Computed defect formation energy and maximum shift of a host atom for a set of point defects in crystals that contain scandium

The table lists the defect formation energy and maximum shift of a host atom of 10 point defects in crystals that contain scandium, calculated with r2SCAN in VASP.

```
crystal     crystal structure                                             defect  defect formation energy (eV)  max. shift of a host atom (Å)
ScInN2                   P3m1         Sc vacancy (site 2 of 3), cell of 35 atoms                          9.57                            0.1
ScGaN2                   R-3m                       Sc vacancy, cell of 27 atoms                          9.07                            0.1
Y2ScAlN4                  R3m                       Al vacancy, cell of 31 atoms                          7.70                            0.2
Sc3GaIn4N8               P3m1          N vacancy (site 7 of 8), cell of 47 atoms                          4.75                            0.2
Sc3GaN4                P4/mmm  Ga-on-Sc antisite (site 2 of 2), cell of 32 atoms                          4.49                            0.0
YSc5N6                   C2/m         N vacancy (next to 6 Sc), cell of 35 atoms                          3.95                            0.1
Sc3InN4                  Pmmm                  Li interstitial, cell of 33 atoms                          2.73                            0.2
Sc2AlInO6                  R3                   H interstitial, cell of 41 atoms                          2.71                            0.3
ScCd3                P6_3/mmc                  Cd interstitial, cell of 25 atoms                          2.29                            2.1
MgSc2Se4               spinel                  Mg interstitial, cell of 29 atoms                          0.96                            1.9
```

The defect formation energy tended to be lower where the maximum shift of a host atom was larger, with some exceptions. The trend was broken by the Al vacancy in Y2ScAlN4 and the N vacancy in YSc5N6: although the maximum shift of a host atom was larger for the Al vacancy in Y2ScAlN4 (0.2 Å) than for the N vacancy in YSc5N6 (0.1 Å), the defect formation energy of the Al vacancy in Y2ScAlN4 was higher, at 7.70 eV against 3.95 eV. The 7 crystals that contain nitrogen had a mean defect formation energy of 6.04 eV, compared with 1.99 eV for the remainder. Of the crystals in the table, the Sc vacancy in ScInN2 had the highest defect formation energy (9.57 eV) and the Mg interstitial in MgSc2Se4 the lowest defect formation energy (0.96 eV). All defects were neutral, and their energies refer to atoms exchanged with the pure elements.